# Crystals that contain selenium: calculated effective hole mass and band gap

This table lists 9 crystals that contain selenium together with their effective hole mass and band gap, each computed with PBE+D3(BJ) as implemented in GPAW 26.7.0.

```json
[
  {"crystal": "Zr3Se2S4 (C2/m)", "hole mass (mₑ)": 0.56, "band gap (eV)": 0.5},
  {"crystal": "ZrHfSeS3 (Pm)", "hole mass (mₑ)": 0.60, "band gap (eV)": 0.6},
  {"crystal": "WMo3Se2S6 (Pmm2)", "hole mass (mₑ)": 0.77, "band gap (eV)": 0.8},
  {"crystal": "W2TeSe3 (Pmc2_1)", "hole mass (mₑ)": 0.95, "band gap (eV)": 0.8},
  {"crystal": "SeBr4 (P2_12_12_1)", "hole mass (mₑ)": 2.76, "band gap (eV)": 1.5},
  {"crystal": "Zr4SeS7 (Pm)", "hole mass (mₑ)": 0.34, "band gap (eV)": 0.7},
  {"crystal": "SeF4 (P2_12_12_1)", "hole mass (mₑ)": 1.44, "band gap (eV)": 4.1},
  {"crystal": "Mo2TeSe3 (Pmm2)", "hole mass (mₑ)": 1.14, "band gap (eV)": 0.7},
  {"crystal": "HfSn4Se2S8 (P3m1)", "hole mass (mₑ)": 0.56, "band gap (eV)": 0.6}
]
```

Across the table, the effective hole mass spans from 0.34 mₑ in Zr4SeS7 up to 2.76 mₑ in SeBr4. A larger band gap is, for the most part, accompanied by a larger effective hole mass. WMo3Se2S6 and Mo2TeSe3 run counter to this tendency. The band gap of WMo3Se2S6 (0.8 eV) exceeds that of Mo2TeSe3 (0.7 eV), whereas the effective hole mass of WMo3Se2S6 (0.77 mₑ) is smaller than that of Mo2TeSe3 (1.14 mₑ).